# Table of maximum shift of a host atom, outward shift of the neighbours and gap between filled and empty levels for point defects in crystals that contain silicon

Here I have collected maximum shift of a host atom, outward shift of the neighbours and gap between filled and empty levels for 10 point defects in crystals that contain silicon. All values were calculated with PBE, using GPAW 26.7.0.

```
crystal    crystal structure                                                defect  max. shift of a host atom (Å)  mean outward shift of neighbours (Å)  gap between filled and empty levels (eV)
Si4GeC5                  R3m      Si-on-C antisite (site 3 of 5), cell of 40 atoms                          0.322                                   0.2                                      0.12
Si2SnC3                 P3m1             C vacancy (site 4 of 6), cell of 35 atoms                          0.250                                   0.0                                      0.00
CaSi2                 P4_332                   Ca-on-Si antisite, cell of 24 atoms                          0.779                                   0.2                                      0.07
Si4Ge5Sn                  Cm            Ge vacancy (site 5 of 5), cell of 29 atoms                          1.985                                  -0.5                                      0.00
SiGe2                   Imm2  Ge vacancy (next to 1 Ge and 3 Si), cell of 29 atoms                          0.391                                  -0.3                                      0.00
Si6Ge5Sn                P3m1            Si vacancy (site 2 of 6), cell of 35 atoms                          2.020                                  -0.5                                      0.00
SiGe                      Cm     Si-on-Ge antisite (site 1 of 5), cell of 30 atoms                          0.046                                   0.0                                      0.66
SiGe5                     R3            Si vacancy (site 2 of 2), cell of 23 atoms                          0.457                                  -0.3                                      0.00
GeSiC2                   R3m      Si-on-C antisite (site 2 of 2), cell of 28 atoms                          0.281                                   0.3                                      0.38
Hf2SiSnO8              I-4m2     Sn-on-Hf antisite (8-fold site), cell of 24 atoms                          0.053                                   0.0                                      2.50
```

Averaged over the 7 crystals that contain germanium, the gap between filled and empty levels is 0.17 eV. For the rest it is 0.86 eV. Crystals with a larger maximum shift of a host atom tend to have a smaller gap between filled and empty levels, though not in every case. For the Ca-on-Si antisite in CaSi2 and the C vacancy in Si2SnC3 the order is different: the Ca-on-Si antisite in CaSi2 has the larger maximum shift of a host atom (0.779 Å versus 0.250 Å), while its gap between filled and empty levels (0.07 eV) is larger than that of the C vacancy in Si2SnC3 (0.00 eV).